### Sommerfeld coefficient, maximum instantaneous d-shell moment and maximum lasting d-shell moment of crystals of three elements

Calculations with PBEsol+DMFT, run in w2dynamics, supplied the Sommerfeld coefficient, maximum instantaneous d-shell moment and maximum lasting d-shell moment of the 7 crystals of three elements collected in the table below. These calculations started from structures already relaxed with r2SCAN. The calculations assume a paramagnet at 600 K.

| crystal | Sommerfeld coefficient γ (mJ/(K²·mol of atoms)) | max. instantaneous moment of a d shell (μB) | max. lasting moment of a d shell (μB) |
|---|---|---|---|
| VCrNi8 (P4/m) | 4.11 | 2.348 | 1.0 |
| NbAl5Rh4 (P4/mmm) | 0.75 | 1.709 | 0.1 |
| NiBiO3 (cubic perovskite) | 1.52 | 1.318 | 0.5 |
| Sr2CuO3 (Immm) | 0.46 | 0.759 | 0.1 |
| BaPdSe3 (P6_3/mmc) | 0.55 | 0.881 | 0.0 |
| Hf2NbN (Cmmm) | 1.26 | 1.726 | 0.1 |
| BaMoO3 (cubic perovskite) | 1.71 | 1.809 | 0.6 |

Sr2CuO3 has the smallest Sommerfeld coefficient in the table (0.46 mJ/(K²·mol of atoms)), and VCrNi8 the largest (4.11 mJ/(K²·mol of atoms)). As a rule, crystals with a larger Sommerfeld coefficient here also have a larger maximum instantaneous d-shell moment, though the pattern is not without exceptions. NiBiO3 and NbAl5Rh4 go against the tendency: NiBiO3 has the larger Sommerfeld coefficient of the two (1.52 mJ/(K²·mol of atoms) against 0.75 mJ/(K²·mol of atoms)), while its maximum instantaneous d-shell moment is smaller (1.318 μB against 1.709 μB).